This table records the density, mean nearest-neighbour distance, maximum zone-centre phonon frequency without LO shift and bulk modulus obtained for 8 crystals that contain bismuth. All values were calculated with PBE in GPAW 26.7.0.

```
crystal,structure,density (g/cm³),mean nearest-neighbour distance (Å),"max. phonon at Γ, no LO shift (cm⁻¹)",bulk modulus (GPa)
NiPdBi2,P-3m1,11.3,2.76,185,90.7
GaInBiAs,R3m,6.2,2.62,226,42.0
LaTiBiO6,P312,6.2,2.06,614,120.2
YBi,rock salt,7.8,3.16,138,54.6
AlGa3Bi2As2,Cm,5.9,2.57,321,47.4
ScBi,rock salt,7.7,3.01,183,59.1
Ca3Ag3BiP2,P-6,5.9,2.84,223,58.0
AlInBiP,Pmm2,5.4,2.58,334,48.5
```

Density and maximum zone-centre phonon frequency without LO shift tended to move in opposite directions: where the density was higher, the maximum zone-centre phonon frequency without LO shift was mostly lower. One exception was LaTiBiO6: its density was higher than that of AlGa3Bi2As2 (6.2 g/cm³ against 5.9 g/cm³), yet its maximum zone-centre phonon frequency without LO shift was higher (614 cm⁻¹ against 321 cm⁻¹).

The calculations used PBE, which usually gives slightly larger volumes than measured and hence slightly lower densities.